Below are 11 crystals of space group P4mm with their density of states near the Fermi level, mean nearest-neighbour distance and formation energy. All values come from PBE calculations run in CP2K.

| crystal | DOS within 0.2 eV of the Fermi level (states/eV per atom) | mean nearest-neighbour distance (Å) | formation energy (eV/atom) |
|---|---|---|---|
| KTiO3 | 0.531 | 2.038 | -2.2413 |
| LiSnO3 | 0.772 | 2.065 | -1.0963 |
| Ti3Ta2CuPt4 | 0.988 | 2.781 | -0.6437 |
| Ta2Si3Ge | 0.279 | 2.706 | -0.3300 |
| SrZrCu4Si4 | 0.296 | 2.490 | -0.3274 |
| Ni3PtSi2Ge2 | 0.329 | 2.386 | -0.3139 |
| TiTaGe2 | 0.608 | 2.659 | -0.2707 |
| Cr2WMoN2 | 0.510 | 2.051 | -0.2521 |
| MnCr3GaIn | 0.861 | 2.494 | 0.1649 |
| ZnAlGe | 0.400 | 2.695 | 0.1801 |
| MnCr3GaSn | 0.891 | 2.511 | 0.2271 |

Ti3Ta2CuPt4 has the highest density of states near the Fermi level, at 0.988 states/eV per atom. Ta2Si3Ge has the lowest, at 0.279 states/eV per atom. No clear trend connects the density of states near the Fermi level with the mean nearest-neighbour distance here. Averaged over the 3 crystals that contain silicon, the density of states near the Fermi level is 0.301 states/eV per atom. For the rest it is 0.695 states/eV per atom.